The table collects calculated change in volume per atom, distance to the site's neighbours and maximum gap near the Fermi level for 17 point defects in crystals that contain fluorine. The method was PBEsol, and the program Quantum ESPRESSO.

\begin{tabular}{lrrrrr}
\hline
crystal & crystal structure & defect & change in volume (\%) & mean distance to neighbours (Å) & max. gap near the Fermi level (eV) \\
\hline
LiF & I4/mmm & 25\% O, −1.6\% biaxial strain in the (001) plane & 2.3 & 2.027 & 7.51 \\
CaF2 & fluorite & 6.25\% Ba & 2.9 & 2.560 & 7.14 \\
NaLi2F3 & P2\_1/m & Mg-doped, cell of 24 atoms & 8.7 & 2.006 & 6.32 \\
NaF & rock salt & K-doped, cell of 32 atoms & 3.4 & 2.477 & 6.05 \\
Rb2Zr3OF12 & R-3m & Cs-doped, cell of 36 atoms & 1.8 & 2.939 & 5.66 \\
NaAsF6 & R-3 & K-doped, cell of 32 atoms & 4.0 & 2.578 & 5.00 \\
BaBrF & P4/nmm & Cl-doped, cell of 24 atoms & -0.9 & 3.351 & 4.75 \\
BaLiF3 & cubic perovskite & Co-doped, cell of 40 atoms & 1.4 & 2.095 & 4.58 \\
InF3 & R-3c & Ga-doped, cell of 32 atoms & -3.4 & 1.916 & 4.08 \\
SrHF & I-4m2 & S-doped, +0.75\% biaxial strain in the (001) plane, cell of 24 atoms & 4.0 & 2.698 & 3.48 \\
CsCdF3 & cubic perovskite & 25\% Al & -1.6 & 1.851 & 2.87 \\
AlTlF4 & P4/mmm & 12.5\% O & -1.7 & 1.898 & 2.73 \\
PbClF & P4/nmm & Se-doped, cell of 24 atoms & 0.7 & 3.291 & 2.37 \\
AgHF2 & R-3m & Pb-doped, cell of 32 atoms & 3.2 & 2.451 & 1.86 \\
CsRbNiF6 & F-43m & K-doped, cell of 36 atoms & -0.7 & 3.047 & 1.76 \\
AlNiF5 & Immm & Si-doped, cell of 28 atoms & 0.9 & 1.693 & 1.75 \\
NaCoF4 & Cmmm & 6.25\% O & -0.7 & 1.607 & 0.54 \\
\hline
\end{tabular}

Ordering the crystals by maximum gap near the Fermi level does not bring any evident order to their distance to the site's neighbours. K-doped CsRbNiF6 and Si-doped AlNiF5 have nearly the same maximum gap near the Fermi level (1.76 eV and 1.75 eV), but clearly different distance to the site's neighbours (3.047 Å and 1.693 Å).